**Survey of maximum gap near the Fermi level and maximum shift of a host atom across point defects in crystals that contain lead**

The table below gives the maximum gap near the Fermi level and maximum shift of a host atom of 7 point defects in crystals that contain lead, calculated with rev-vdW-DF2 in Quantum ESPRESSO.

```
crystal     crystal structure                                                                     defect  max. gap near the Fermi level (eV)  max. shift of a host atom (Å)
MgPbO2                   P4mm                                 Pb vacancy (site 1 of 3), cell of 23 atoms                               0.715                           0.94
Sr2Pb2SO3                Fmm2                                                S vacancy, cell of 31 atoms                               0.392                           0.75
PbS                    P6_3mc                                           F interstitial, cell of 37 atoms                               0.283                           0.49
SnPb4Te2S3                R3m                                 Pb vacancy (site 1 of 4), cell of 29 atoms                               0.439                           0.46
PbI2                CdI2 type  Cu interstitial, −3% biaxial strain in the (0001) plane, cell of 28 atoms                               1.022                           0.40
PbO                    P4/nmm      Pb vacancy, −1.5% biaxial strain in the (001) plane, cell of 31 atoms                               1.497                           0.23
CdPbBr4                  P2/m                                        Cd-on-Pb antisite, cell of 24 atoms                               2.485                           0.22
```

The maximum shift of a host atom and the maximum gap near the Fermi level broadly move in opposite directions: entries whose maximum shift of a host atom is larger mostly have a maximum gap near the Fermi level that is smaller. The Pb vacancy in MgPbO2 and the F interstitial in PbS illustrate an exception: the maximum shift of a host atom of the Pb vacancy in MgPbO2 (0.94 Å) is larger than that of the F interstitial in PbS (0.49 Å), but the maximum gap near the Fermi level of the Pb vacancy in MgPbO2 (0.715 eV) is larger than that of the F interstitial in PbS (0.283 eV).

The maximum shift of a host atom ranges from 0.22 Å for the Cd-on-Pb antisite in CdPbBr4 up to 0.94 Å for the Pb vacancy in MgPbO2. Averaged over the 3 crystals that contain oxygen, the maximum shift of a host atom is 0.64 Å. For the remaining crystals the average is 0.39 Å.